The table lists 15 crystals that contain silicon together with their band gaps, calculated with BLYP in Quantum ESPRESSO. Structural relaxation preceded the calculations and was carried out with r2SCAN. Mean atomic masses are included for reference. They are fixed by the formula and are not calculated quantities.

```
crystal               mean atomic mass (u)  band gap (eV)
Si7Sn (P3m1)                            39          0.000
WSiGe (Fdd2)                            95          0.000
SiSn (I2_12_12_1)                       73          0.281
Si4Ge7Sn3 (R3m)                         70          0.000
Na2CaSiO4 (I-42m)                       22          4.073
SiGe (I2_12_12_1)                       50          0.639
CaLi2SiO4 (I-42m)                       18          5.736
Pd6SiGe2 (P-6)                          90          0.000
Ti2Si3C5 (P3m1)                         24          1.272
Si3Ge4Sn3 (R3m)                         73          0.000
TiW3Si8 (Immm)                          69          0.000
BaHfSi3O9 (P-6c2)                       39          4.919
Mg2Si (antifluorite)                    26          0.420
Si6GeC (Cm)                             32          0.000
HfSiS4 (I4_1/amd)                       56          1.730
```

Averaged over the 3 crystals that contain oxygen, the band gap is 4.909 eV, compared with 0.362 eV for the others. The mean atomic mass and the band gap tend to move in opposite directions across the table. An exception is SiSn compared with Si7Sn. Although SiSn has the higher mean atomic mass, 73 u against 39 u, its band gap of 0.281 eV is larger than the 0.000 eV of Si7Sn. Calculations with BLYP tend to yield band gaps below the measured ones.